Here we summarize r2SCAN+rVV10 calculations in VASP 6.6.1 of the elastic constant C12, elastic constant C11 and elastic constant C33 for 10 crystals that contain mercury.

<table>
<tr><th>crystal</th><th>structure</th><th>C12 (GPa)</th><th>C11 (GPa)</th><th>C33 (GPa)</th></tr>
<tr><td>MgCdHgS3</td><td>P3m1</td><td>51</td><td>89.57</td><td>95.6</td></tr>
<tr><td>HgCdTe2</td><td>P4/mmm</td><td>48</td><td>89.50</td><td>96.7</td></tr>
<tr><td>MgCdHgSe3</td><td>P3m1</td><td>43</td><td>77.32</td><td>80.4</td></tr>
<tr><td>HgPbTe2</td><td>P4/mmm</td><td>45</td><td>70.19</td><td>92.4</td></tr>
<tr><td>HgO</td><td>P3_221</td><td>32</td><td>70.07</td><td>79.4</td></tr>
<tr><td>HgSe</td><td>wurtzite</td><td>48</td><td>69.36</td><td>82.1</td></tr>
<tr><td>MgCdHgTe3</td><td>P3m1</td><td>33</td><td>64.15</td><td>65.3</td></tr>
<tr><td>HgTe</td><td>wurtzite</td><td>37</td><td>59.80</td><td>73.8</td></tr>
<tr><td>HgS</td><td>P3_221</td><td>11</td><td>40.78</td><td>50.6</td></tr>
<tr><td>HgCl</td><td>I4/mmm</td><td>24</td><td>24.10</td><td>86.0</td></tr>
</table>

There is a tendency for the elastic constant C12 and the elastic constant C33 to rise together, so a higher elastic constant C12 usually comes with a higher elastic constant C33. Compare HgTe and HgCl. The elastic constant C12 is higher for HgTe (37 GPa against 24 GPa), but the elastic constant C33 of HgTe is lower (73.8 GPa against 86.0 GPa), contrary to the trend. Along MgCdHgS3 95.6 GPa, MgCdHgSe3 80.4 GPa, MgCdHgTe3 65.3 GPa, where one element moves down its group and the rest stays the same, the elastic constant C33 goes down at every step. In this table, HgCdTe2 has the highest elastic constant C33, at 96.7 GPa, and HgS the lowest, at 50.6 GPa.